We calculated the lattice parameter a and minimum direct gap of 10 crystals of space group Cmmm that contain oxygen with revPBE, using SIESTA 5.4.2. The results are given in the table.

```
crystal     a (Å)  minimum direct gap (eV)
Sr2Cl2O      5.18                    3.906
BaCa2Ti3O9   5.61                    2.037
Ti2SnPb3O9   5.73                    2.451
ZrSiGe2O8    6.35                    1.515
TiGeO4       6.54                    1.090
HfGeO4       6.62                    1.221
ZrGeO4       6.65                    1.054
HfSnO4       6.90                    1.830
NaLaHf2O6    8.15                    3.350
NaLaZr2O6    8.19                    3.046
```

- NaLaZr2O6 has the largest lattice parameter a, at 8.19 Å, and Sr2Cl2O the smallest, at 5.18 Å.
- In this set, the minimum direct gap does not follow the lattice parameter a in any clear way.
- The mean lattice parameter a is 5.96 Å over the 3 crystals that contain titanium and 6.86 Å over the remaining ones.
- Going down the group, the lattice parameter a changes without a consistent direction: TiGeO4 6.54 Å, ZrGeO4 6.65 Å, HfGeO4 6.62 Å.

These calculations do not show whether all of these crystals can be made. Some exist only on paper.